## Crystals of space group P2_1: mean nearest-neighbour distance and minimum optical phonon frequency

Below are 6 crystals of space group P2_1. Their mean nearest-neighbour distance and minimum optical phonon frequency come from calculations with SevenNet-l3i5 in SevenNet 0.13.0. We did not calculate the mean atomic mass. It comes directly from the formula of each crystal.

| crystal | mean nearest-neighbour distance (Å) | mean atomic mass (u) | min. optical phonon at Γ (cm⁻¹) |
|---|---|---|---|
| NbAlO4 | 1.92 | 30.65 | 122.4 |
| Co4Si3Ge | 2.33 | 49.08 | 110.6 |
| CoRuSi2 | 2.35 | 54.04 | 111.3 |
| GaCo2As | 2.35 | 65.63 | 104.1 |
| Ni4Si3Ge | 2.37 | 48.96 | 59.0 |
| NiRuSi2 | 2.39 | 53.98 | 106.2 |

The minimum optical phonon frequency is highest for NbAlO4, at 122.4 cm⁻¹. It is lowest for Ni4Si3Ge, at 59.0 cm⁻¹. In most cases, a higher minimum optical phonon frequency goes with a smaller mean nearest-neighbour distance. There may be exceptions. An exception is CoRuSi2. Its minimum optical phonon frequency is higher than that of Co4Si3Ge, at 111.3 cm⁻¹ against 110.6 cm⁻¹. Its mean nearest-neighbour distance is larger, though, at 2.35 Å against 2.33 Å.